The table lists the work function, surface energy and mean nearest-neighbour distance of 10 films that contain silicon. All values were calculated with PBEsol in GPAW 26.7.0.

```
crystal         crystal structure    film  work function (eV)  surface energy (J/m²)  mean nearest-neighbour distance (Å)
WMoSi3Ge(010)                Amm2   6.8 Å                 4.4                    2.3                                2.542
NbSi2(0001)                P6_422   4.4 Å                 4.4                    2.4                                2.565
NiSi(100)                    Pnma   7.7 Å                 4.9                    2.4                                2.265
TiSi(100)                    Cmmm  10.8 Å                 3.9                    1.7                                2.610
SrSi2(11-20)            CdI2 type   5.9 Å                 3.6                    0.8                                2.698
SiGe2Pb(11-20)                R3m   6.3 Å                 4.8                    0.7                                2.528
CoPtSiGe(110)                P4mm   4.6 Å                 5.0                    1.1                                2.330
WSiGe(100)                 P4/nmm   6.5 Å                 4.9                    2.6                                2.565
Si3GeC2(100)                I-4m2   4.9 Å                 5.0                    1.5                                1.954
Pt2SiGe(001)               P2_1/c   7.3 Å                 4.9                    1.5                                2.397
```

The mean nearest-neighbour distance is largest for SrSi2(11-20) (2.698 Å). It is smallest for Si3GeC2(100) (1.954 Å). The work function and the mean nearest-neighbour distance tend to move in opposite directions. A larger work function mostly comes with a smaller mean nearest-neighbour distance. Compare WSiGe(100) with SiGe2Pb(11-20). The work function of WSiGe(100) is larger, 4.9 eV against 4.8 eV. But the mean nearest-neighbour distance of WSiGe(100) is larger, 2.565 Å against 2.528 Å.